## Computed values of maximum gap near the Fermi level and change in volume per atom for point defects in crystals that contain carbon

For 10 point defects in crystals that contain carbon, the maximum gap near the Fermi level and change in volume per atom were calculated with GFN1-xTB using tblite 0.8.0. The results are collected in the following table.

\begin{tabular}{lrrrr}
\hline
crystal & crystal structure & defect & max. gap near the Fermi level (eV) & change in volume (\%) \\
\hline
GeC & P6\_3mc & Bi-doped, −2\% biaxial strain in the (0001) plane, cell of 32 atoms & 1.144 & 2.264 \\
Si5PbC6 & P3m1 & Ga-doped, cell of 36 atoms & 2.128 & 0.857 \\
Si4GeC5 & P3m1 & Bi-doped, cell of 40 atoms & 2.038 & 2.295 \\
SiC & I-4m2 & 6.25\% B, +1\% biaxial strain in the (001) plane & 1.891 & -1.651 \\
C & R-3m & 1.85\% P, +0.5\% biaxial strain in the (111) plane & 5.256 & 1.771 \\
Si7SnC8 & R3m & 4.76\% Ga & 1.558 & 0.751 \\
Si5SnC6 & Cm & In-doped, cell of 36 atoms & 2.546 & 1.742 \\
Si3SnC4 & R3m & Bi-doped, cell of 32 atoms & 1.451 & 1.755 \\
Si4SnC5 & I-4m2 & N-doped, cell of 50 atoms & 1.864 & -0.443 \\
Si2C3 & I-4m2 & 8.33\% B & 1.154 & 1.936 \\
\hline
\end{tabular}

Within this set, the change in volume per atom shows no evident dependence on the maximum gap near the Fermi level. C with 1.85% P shows the largest maximum gap near the Fermi level, 5.256 eV, whereas Bi-doped GeC shows the smallest, 1.144 eV.